The table below lists the elastic constant C44, Young's modulus, transverse speed of sound and lattice parameter c of 6 crystals of the WC type, calculated with EAM in LAMMPS.

\begin{tabular}{lrrrr}
\hline
crystal & C44 (GPa) & Young's modulus (GPa) & transverse speed of sound (km/s) & c (Å) \\
\hline
CuAg & 30.3 & 90.75 & 1.9 & 4.4275 \\
NiPd & 34.7 & 124.66 & 2.1 & 4.3273 \\
FePd & 36.3 & 127.37 & 2.1 & 4.3360 \\
CoAg & 37.5 & 124.29 & 2.2 & 4.4327 \\
CoCu & 49.5 & 159.87 & 2.6 & 4.1774 \\
CoPt & 58.3 & 165.30 & 1.9 & 4.1273 \\
\hline
\end{tabular}

On the whole, the elastic constant C44 tends to rise with the Young's modulus. NiPd and CoAg go against this tendency. NiPd has the higher Young's modulus (124.66 GPa against 124.29 GPa), yet its elastic constant C44 is lower (34.7 GPa against 37.5 GPa).